Calculated band gap, ionisation energy and electron affinity of films with (11-20) faces

9 films with (11-20) faces listed. Their band gap, ionisation energy and electron affinity were calculated with LDA, run in CP2K. Crystal structures: relaxed with PBE first. The values here were calculated on those.

```
crystal              crystal structure             film  band gap (eV)  ionisation energy (eV)  electron affinity (eV)
Cu3Ag2BrCl4(11-20)                 R3m            7.9 Å           1.17                   5.728                     4.6
In2CS(11-20)                       R3m            3.8 Å           0.96                   5.440                     4.5
Si3GeSn2(11-20)                   P3m1  4.2 Å, H-capped           1.96                   5.022                     3.1
AlN(11-20)                    P6_3/mmc            8.3 Å           2.09                   4.981                     2.9
Al2Ga3Sb3As2(11-20)                R3m            4.3 Å           1.28                   5.223                     3.9
AlGa2P3(11-20)                    P3m1            5.8 Å           0.46                   5.683                     5.2
Zn5Te2Se2S(11-20)                  R3m            4.1 Å           2.48                   5.830                     3.4
Zn3CdO4(11-20)                    P3m1            8.4 Å           0.89                   6.261                     5.4
Y2O3(11-20)                      P-3m1            5.5 Å           2.16                   4.214                     2.1
```

Ionisation energy runs from 4.214 eV for Y2O3(11-20) up to 6.261 eV for Zn3CdO4(11-20). Crystals with a higher ionisation energy mostly have a larger electron affinity too. Not without exceptions. Zn5Te2Se2S(11-20) is an exception with respect to In2CS(11-20). Its ionisation energy is higher (5.830 eV against 5.440 eV), but its electron affinity is smaller (3.4 eV against 4.5 eV).